# Point defects in crystals that contain germanium: change in volume per atom and maximum atomic spin moment

The values in the table are not measured but calculated: change in volume per atom and maximum atomic spin moment for 13 point defects in crystals that contain germanium, obtained with PBE in VASP.

```
crystal     crystal structure                                                                defect  change in volume (%)  max. spin moment of an atom (μB)
Hf2SiGeO8                 I-4                                                               6.25% N                 0.856                              0.52
TiGeO4                   Pnc2                                            Al-doped, cell of 24 atoms                -1.297                              0.17
Si5GeN8                    Pm                                                               12.5% O                 2.104                              0.33
SiGeO4                    I-4  Al-doped, +2.25% biaxial strain in the (001) plane, cell of 24 atoms                 3.038                              0.17
Mn3Co3Ge2                Amm2                                                              12.5% Zn                 0.324                              2.01
Ge5SnN8                  R-3m                                                                10% Ga                 0.713                              0.09
Co2Ni2SiGe                 Pm                                                                25% Pt                 4.629                              0.59
Si3GeO8                  P2/m                                                               12.5% N                 1.730                              0.56
ZrHfGe2O8                 I-4                                            In-doped, cell of 24 atoms                 4.003                              0.09
MnNiGe               P6_3/mmc                      8.33% Al, −2% biaxial strain in the (0001) plane                -0.073                              2.77
Si3Ge3N8                   Pm                                                               12.5% C                 2.767                              0.35
RuGeS                  Pmn2_1                                            Al-doped, cell of 24 atoms                 0.173                              0.15
KNaGeF6                 F-43m                                                               16.7% O                 2.042                              0.73
```

In this set, no crystal has a change in volume per atom above that of Co2Ni2SiGe with 25% Pt (4.629 %), and none has one below that of Al-doped TiGeO4 (-1.297 %). The maximum atomic spin moment does not follow the change in volume per atom in any clear way for these crystals. A mean change in volume per atom of 2.521 % is found for the 6 crystals that contain silicon, and one of 0.841 % for the rest.